The table below collects the density and volume per atom of 6 crystals of space group P31m, all of them calculated with HSE06 in the unnamed plane-wave code.

| crystal | density (g/cm³) | volume per atom (Å³) |
|---|---|---|
| Si6GeC5 | 3.563 | 11.7 |
| Ti5NbC3 | 5.165 | 13.2 |
| Ta5NbC3 | 13.863 | 13.8 |
| Al2GaAg3S6 | 4.761 | 18.6 |
| AlGa2Ag3S6 | 5.025 | 18.8 |
| Li2Al3AgTe6 | 5.046 | 26.6 |

The volumes per atom range from 11.7 Å³ for Si6GeC5 up to 26.6 Å³ for Li2Al3AgTe6. The density and the volume per atom of these crystals do not appear to be related in any clear way. The relation used here is simple: density is mean atomic mass divided by volume per atom, and with mass in u and volume in Å³ the result becomes g/cm³ on multiplication by 1.6605. The 3 crystals that contain carbon have a mean volume per atom of 12.9 Å³, whereas the others average 21.3 Å³. A similar density does not imply a similar volume per atom, as AlGa2Ag3S6 and Li2Al3AgTe6 show: their densities of 5.025 g/cm³ and 5.046 g/cm³ nearly coincide, while their volumes per atom are 18.8 Å³ and 26.6 Å³.